**Poisson's ratio and lattice parameter a of crystals of the CsCl type**

For 13 crystals of the CsCl type, the Poisson's ratio and lattice parameter a given here were computed with PET-MAD-S 1.6, using UPET.

\begin{tabular}{lrr}
\hline
crystal & Poisson's ratio & a (Å) \\
\hline
LiPb & 0.3683 & 3.545 \\
LuAg & 0.3217 & 3.522 \\
LiSc & 0.3226 & 3.488 \\
ZnNi & 0.3830 & 2.846 \\
MgNi & 0.3404 & 3.009 \\
TiZn & 0.3810 & 3.129 \\
TlCl & 0.3150 & 3.839 \\
LaZn & 0.3447 & 3.743 \\
GaNi & 0.3750 & 2.879 \\
CsBr & 0.2076 & 4.324 \\
CaLi & 0.2438 & 3.984 \\
KI & 0.2710 & 4.283 \\
AlRu & 0.2715 & 2.981 \\
\hline
\end{tabular}

On the whole, the Poisson's ratio runs against the lattice parameter a. Where the lattice parameter a is larger, the Poisson's ratio is usually lower. Among the crystals that break the pattern are LiPb and AlRu, where a larger lattice parameter a for LiPb (3.545 Å against 2.981 Å) goes with a higher Poisson's ratio (0.3683 against 0.2715). The highest Poisson's ratio in the set belongs to ZnNi (0.3830), and the lowest belongs to CsBr (0.2076). Averaged over the 3 crystals that contain zinc, the Poisson's ratio is 0.3696, against 0.3037 for the rest.